### Calculated maximum gap near the Fermi level, change in volume per atom, distance to the site's neighbours and substitution energy of point defects in crystals that contain oxygen

I calculated maximum gap near the Fermi level, change in volume per atom, distance to the site's neighbours and substitution energy for 8 point defects in crystals that contain oxygen with PBE, using VASP. The results are collected in the table below.

```
crystal,crystal structure,defect,max. gap near the Fermi level (eV),change in volume (%),mean distance to neighbours (Å),substitution energy (eV)
LiO,P6_3/mmc,"P-doped, cell of 32 atoms",0.535,7.754,1.69,3.34
GaInO3,Cm,"Hg-doped, cell of 30 atoms",0.677,2.500,2.22,5.25
ZrHf3O8,P-4m2,"V-doped, cell of 24 atoms",1.833,-2.611,1.98,4.37
CaPtB2O6,R-3,"Ga-doped, cell of 40 atoms",2.222,-0.720,2.02,-2.51
TaAlO4,I4_1md,"Si-doped, cell of 36 atoms",2.472,-1.016,1.85,2.60
BaTiO3,R3m,"K-doped, −1% biaxial strain in the (0001) plane, cell of 35 atoms",2.489,-0.444,2.88,4.10
Mg5ZnO6,C2/m,"Cl-doped, cell of 24 atoms",2.755,9.407,2.41,6.05
Zr2SiGeO8,I-4,"Y-doped, cell of 24 atoms",3.851,2.747,2.34,1.91
```

I find the largest maximum gap near the Fermi level for Y-doped Zr2SiGeO8 (3.851 eV) and the smallest for P-doped LiO (0.535 eV). As a rule, the distance to the site's neighbours is larger where the maximum gap near the Fermi level is larger, though not in every case. An exception is Si-doped TaAlO4: its maximum gap near the Fermi level (2.472 eV) is larger than that of Hg-doped GaInO3 (0.677 eV), yet its distance to the site's neighbours (1.85 Å) is smaller than that of Hg-doped GaInO3 (2.22 Å). With maximum gaps near the Fermi level of 2.472 eV and 2.489 eV, Si-doped TaAlO4 and K-doped BaTiO3 are nearly alike in this respect, but not in distance to the site's neighbours, which is 1.85 Å and 2.88 Å.